We start with 11 crystals that contain silicon. Their mean nearest-neighbour distance, formation energy and density were calculated with SevenNet-l3i5 in SevenNet, and the table shows the results. Unlike the other columns, the mean atomic mass needs no calculation of this kind, since it is fixed by the formula.

```
crystal             mean nearest-neighbour distance (Å)  formation energy (eV/atom)  density (g/cm³)  mean atomic mass (u)
Si2Sn3Pb3 (P3m1)                                 2.7713                        0.28              6.1                   129
TaW3Si5 (Cm)                                     2.5750                       -0.30             11.0                    97
Pd2Pt2Si3Ge (Pm)                                 2.4713                       -0.58             10.1                    95
NiPd3Pt2Si3 (Pm)                                 2.4014                       -0.69             11.2                    95
HfTi4Ta5Si6 (Amm2)                               2.6107                       -0.73              9.5                    90
Ce2SiSnO8 (I-4m2)                                1.8938                       -2.70              5.4                    46
Cd2SiO4 (I4/mmm)                                 1.9429                       -1.55              6.9                    45
HfSiO4 (P2_1/c)                                  1.8400                       -2.95              7.4                    45
HfSiO4 (Pc)                                      1.7824                       -3.01              7.5                    45
SnSiO3 (Cm)                                      1.8072                       -1.95              4.7                    39
Si16GeC3 (P1)                                    2.1178                        0.14              2.7                    28
```

At one end of the range is Si2Sn3Pb3, whose mean nearest-neighbour distance is largest in the table at 2.7713 Å, and at the other end is HfSiO4 (Pc), whose mean nearest-neighbour distance is smallest, at 1.7824 Å. Crystals with a larger mean nearest-neighbour distance tend to have a higher formation energy as well, although the trend is not strict. Look at HfTi4Ta5Si6 and Si16GeC3 to see that the rule is not strict: HfTi4Ta5Si6 has a larger mean nearest-neighbour distance (2.6107 Å against 2.1178 Å), but a lower formation energy (-0.73 eV/atom against 0.14 eV/atom).